Here are change in volume per atom and distance to the site's neighbours for 15 point defects in crystals that contain arsenic. Every value was calculated with PET-MAD-S 1.6, using UPET.

\begin{tabular}{lrrrr}
\hline
crystal & crystal structure & defect & change in volume (\%) & mean distance to neighbours (Å) \\
\hline
Al2BAs3 & P3m1 & P-doped, cell of 24 atoms & -1.038 & 1.99 \\
Ga2AsN & R3m & C-doped, cell of 28 atoms & -0.328 & 2.04 \\
AlBAs2 & I2\_12\_12\_1 & P-doped, cell of 32 atoms & -0.867 & 2.05 \\
AlGa7As8 & Cm & 6.25\% Ge & 0.057 & 2.40 \\
AlAs & wurtzite & P-doped, cell of 48 atoms & -0.448 & 2.40 \\
Al5AsP4 & I-4m2 & S-doped, cell of 30 atoms & -0.188 & 2.44 \\
PdAs2 & Pa-3 & 12.5\% S & -0.874 & 2.48 \\
Al4GaAs5 & Imm2 & 20\% Ge & 0.845 & 2.51 \\
InAs & I-4m2 & 12.5\% Cd, −3\% biaxial strain in the (001) plane & -0.081 & 2.59 \\
Al8AsP7 & Cm & 6.25\% Sn & 0.763 & 2.59 \\
Ga2SbAs & R3m & Se-doped, cell of 32 atoms & -0.529 & 2.61 \\
WMoAs2P2 & Cm & 25\% Te & 4.300 & 2.67 \\
Al2Ga3Sb3As2 & R3m & 16.7\% Ge & 0.820 & 2.70 \\
GaInBiAs & Pmm2 & 12.5\% Sn & 0.636 & 2.78 \\
Sn4As3 & R-3m & Sb-doped, cell of 28 atoms & 1.414 & 3.02 \\
\hline
\end{tabular}

By and large, the change in volume per atom is larger for crystals whose distance to the site's neighbours is larger. Against the tendency, Se-doped Ga2SbAs and AlGa7As8 with 6.25% Ge stand the other way round in change in volume per atom: Se-doped Ga2SbAs has the larger distance to the site's neighbours (2.61 Å vs. 2.40 Å), but a change in volume per atom of -0.529 %, which is smaller than 0.057 %. With distance to the site's neighbours values of 2.67 Å and 2.70 Å, WMoAs2P2 with 25% Te and Al2Ga3Sb3As2 with 16.7% Ge are nearly matched, whereas their change in volume per atom comes out at 4.300 % and 0.820 %.